For 9 boron interstitials, the defect formation energy and density of states near the Fermi level listed here were obtained from calculations with r2SCAN, carried out in VASP.

```
crystal   crystal structure                            defect  defect formation energy (eV)  DOS within 0.4 eV of the Fermi level (states/eV per atom)
NbWMoSi6               Fmm2  B interstitial, cell of 28 atoms                           0.9                                                      0.142
ZrH2                 I4/mmm  B interstitial, cell of 25 atoms                           1.8                                                      0.259
TiNbC2               P4/mmm  B interstitial, cell of 33 atoms                           2.8                                                      0.314
Zr2InC             P6_3/mmc  B interstitial, cell of 33 atoms                           1.7                                                      0.320
ZrHfTiN3               P3m1  B interstitial, cell of 25 atoms                           6.2                                                      0.336
Ba2MoO4              I4/mmm  B interstitial, cell of 36 atoms                           7.2                                                      0.355
NbVC                   P3m1  B interstitial, cell of 28 atoms                          -0.7                                                      0.458
Mo3B2                P4/mbm  B interstitial, cell of 31 atoms                           3.1                                                      0.492
ZrZn2           cubic Laves  B interstitial, cell of 25 atoms                           1.2                                                      0.724
```

At the upper end of the range in defect formation energy stands the B interstitial in Ba2MoO4, with 7.2 eV. At the lower end stands the B interstitial in NbVC, with -0.7 eV. Within this set of crystals, the density of states near the Fermi level shows no evident dependence on the defect formation energy. Of the crystals listed, 3 contain niobium. Their mean defect formation energy is 1.0 eV, compared with 3.5 eV for the others. The defects are neutral, and their energies refer to atoms exchanged with the pure elements.